Listed here are 10 point defects in crystals that contain nitrogen with their substitution energy and maximum gap near the Fermi level, all calculated with PBE using ABINIT.

| crystal | crystal structure | defect | substitution energy (eV) | max. gap near the Fermi level (eV) |
|---|---|---|---|---|
| Y6ScInN8 | C2/m | Zr-doped, cell of 32 atoms | −0.38 | 0.502 |
| ScAlInN3 | P3m1 | C-doped, cell of 48 atoms | 3.80 | 0.712 |
| Ga6AsN5 | P31m | Si-doped, cell of 36 atoms | 0.11 | 0.801 |
| Hf3N4 | I-43d | C-doped, cell of 28 atoms | 3.16 | 0.869 |
| Al3Ga2InN6 | Cm | Pb-doped, cell of 24 atoms | 4.42 | 0.930 |
| Al3InN4 | P3m1 | Zn-doped, cell of 32 atoms | 0.20 | 1.671 |
| ScInN2 | R-3m | Al-doped, cell of 28 atoms | 2.13 | 1.798 |
| YAl4GaN6 | Cm | Si-doped, cell of 24 atoms | 2.60 | 2.363 |
| Si3N4 | P31c | Ge-doped, cell of 28 atoms | 2.53 | 4.282 |
| BN | wurtzite | Al-doped, cell of 48 atoms | 2.16 | 5.181 |

The maximum gap near the Fermi level ranges from 0.502 eV for Zr-doped Y6ScInN8 to 5.181 eV for Al-doped BN. No clear pattern links the maximum gap near the Fermi level to the substitution energy in these data. Of the crystals listed, 5 contain indium. Their mean maximum gap near the Fermi level is 1.123 eV, compared with 2.699 eV for the others.